Using VASP, we computed the volume per atom and density of 14 crystals of two elements at the r2SCAN+D3(BJ) level. The results are listed in the table. The mean atomic mass is included for reference and is fixed by the formula, independent of the calculations.

| crystal | structure | volume per atom (Å³) | mean atomic mass (u) | density (g/cm³) |
|---|---|---|---|---|
| BaCu | rock salt | 35.2 | 100.44 | 4.7 |
| BiSb | R3m | 33.0 | 165.37 | 8.3 |
| GdCd | CsCl type | 25.9 | 134.83 | 8.6 |
| InSe | rock salt | 24.8 | 96.90 | 6.5 |
| NaCr | CsCl type | 24.1 | 37.49 | 2.6 |
| MoSe2 | P6_3/mmc | 20.5 | 84.63 | 6.9 |
| ScCu | rock salt | 18.8 | 54.25 | 4.8 |
| MnAs | CsCl type | 16.3 | 64.93 | 6.6 |
| TiAl | WC type | 16.2 | 37.42 | 3.8 |
| TaCo3 | Cu3Au type | 11.7 | 89.44 | 12.7 |
| SiF | R-3m | 11.4 | 23.54 | 3.4 |
| NiO | rock salt | 9.1 | 37.35 | 6.8 |
| CoO | CsCl type | 8.8 | 37.47 | 7.0 |
| CuO | CsCl type | 8.7 | 39.77 | 7.6 |

For the majority of entries, a crystal whose volume per atom is larger than that of another also has a higher mean atomic mass. Comparing NaCr and TaCo3 shows a deviation from this behaviour, since NaCr combines a larger volume per atom (24.1 Å³ against 11.7 Å³) with a mean atomic mass that is lower (37.49 u against 89.44 u). Among the crystals considered, BaCu has the largest volume per atom (35.2 Å³), whereas CuO has the smallest volume per atom (8.7 Å³).